Calculated density and mean nearest-neighbour distance for crystals of space group P3m1

What follows is a table of 10 crystals of space group P3m1. The density and mean nearest-neighbour distance in it were calculated at the PET-OMAD-S level with UPET 0.3.1. Keep in mind that the mean atomic mass comes from the formula, not from the calculations.

```json
[
  {"crystal": "HgPbTeSe", "density (g/cm³)": 7.11, "mean atomic mass (u)": 154, "mean nearest-neighbour distance (Å)": 2.811},
  {"crystal": "B2SbP", "density (g/cm³)": 4.98, "mean atomic mass (u)": 44, "mean nearest-neighbour distance (Å)": 2.031},
  {"crystal": "InBiS", "density (g/cm³)": 7.88, "mean atomic mass (u)": 119, "mean nearest-neighbour distance (Å)": 2.905},
  {"crystal": "HfSi2GeO8", "density (g/cm³)": 2.92, "mean atomic mass (u)": 36, "mean nearest-neighbour distance (Å)": 1.675},
  {"crystal": "In2Cu2Au", "density (g/cm³)": 10.50, "mean atomic mass (u)": 111, "mean nearest-neighbour distance (Å)": 2.587},
  {"crystal": "ZnGeAsP", "density (g/cm³)": 4.78, "mean atomic mass (u)": 61, "mean nearest-neighbour distance (Å)": 2.346},
  {"crystal": "ZnCd5SeS5", "density (g/cm³)": 4.93, "mean atomic mass (u)": 72, "mean nearest-neighbour distance (Å)": 2.495},
  {"crystal": "Si5Sn7", "density (g/cm³)": 4.81, "mean atomic mass (u)": 81, "mean nearest-neighbour distance (Å)": 2.588},
  {"crystal": "YAlN2", "density (g/cm³)": 4.26, "mean atomic mass (u)": 36, "mean nearest-neighbour distance (Å)": 1.999},
  {"crystal": "MgCd2TeSe2", "density (g/cm³)": 4.99, "mean atomic mass (u)": 89, "mean nearest-neighbour distance (Å)": 2.633}
]
```

- There is a general tendency for the mean nearest-neighbour distance to be larger when the mean atomic mass is higher, but it is a tendency, not a strict rule.
- HgPbTeSe and InBiS go against the trend. The mean atomic mass is higher for HgPbTeSe (154 u versus 119 u), but the mean nearest-neighbour distance of HgPbTeSe (2.811 Å) is smaller than that of InBiS (2.905 Å).
- Of all the entries, HfSi2GeO8 has the smallest mean nearest-neighbour distance (1.675 Å), while InBiS has the largest (2.905 Å).